This table covers 16 crystals of space group Pmc2_1 that contain silicon. The columns give volumes per atom, calculated with PET-OMAD-S using UPET 0.3.1. No calculation was needed for the mean atomic mass. The formula gives it.

| crystal | volume per atom (Å³) | mean atomic mass (u) |
|---|---|---|
| ZrPtSi2 | 16.229 | 85.6 |
| ZrNbSi2 | 16.133 | 60.1 |
| ZrTaSi2 | 16.030 | 82.1 |
| ZrTiSi2 | 16.016 | 48.8 |
| HfNbSi2 | 15.881 | 81.9 |
| TaSiGe | 15.813 | 93.9 |
| Pt2SiGe | 15.514 | 122.7 |
| Zr2WMoSi4Ge4 | 15.414 | 72.1 |
| ZrWSi2 | 15.393 | 82.8 |
| ZrVSi2 | 15.192 | 49.6 |
| Pd2SiGe | 15.167 | 78.4 |
| HfTi3Si4 | 15.122 | 54.3 |
| PtIrSiGe | 15.101 | 122.0 |
| TiPt2Si | 14.908 | 116.5 |
| Pt2MoSi3 | 14.529 | 95.1 |
| CoNiSi2 | 11.582 | 43.4 |

The volume per atom and the mean atomic mass show no clear relation in this table. For the volume per atom, CoNiSi2 marks the low end of the table and ZrPtSi2 the high end.